The table below gives the maximum atomic spin moment and band gap for 9 sheets that contain chromium. All values were obtained from LDA calculations carried out in CP2K 2026.2. Structural relaxation had been carried out separately with rev-vdW-DF2 before the properties were computed.

\begin{tabular}{lrrr}
\hline
crystal & form & max. spin moment of an atom (μB) & band gap (eV) \\
\hline
CrTe2 & 4 layers & 3.08 & 0.000 \\
CrAgP2Se6 & 2 layers & 3.23 & 0.622 \\
Cr3AlCl4O4 & 2 layers & 3.05 & 0.586 \\
TiCrTe4 & 2 layers & 3.03 & 0.000 \\
CrPSe4 & 2 layers & 3.17 & 0.000 \\
CrCuTe2 & 3 layers & 3.40 & 0.000 \\
CrBr3 & 3 layers & 3.23 & 1.202 \\
CrPI & 2 layers & 2.70 & 0.000 \\
MnCrP2S6 & single layer & 4.27 & 0.000 \\
\hline
\end{tabular}

Values of the maximum atomic spin moment span the interval between 2.70 μB, found for CrPI, and 4.27 μB, found for MnCrP2S6. Across the crystals listed, the band gap gives no reliable indication of the maximum atomic spin moment.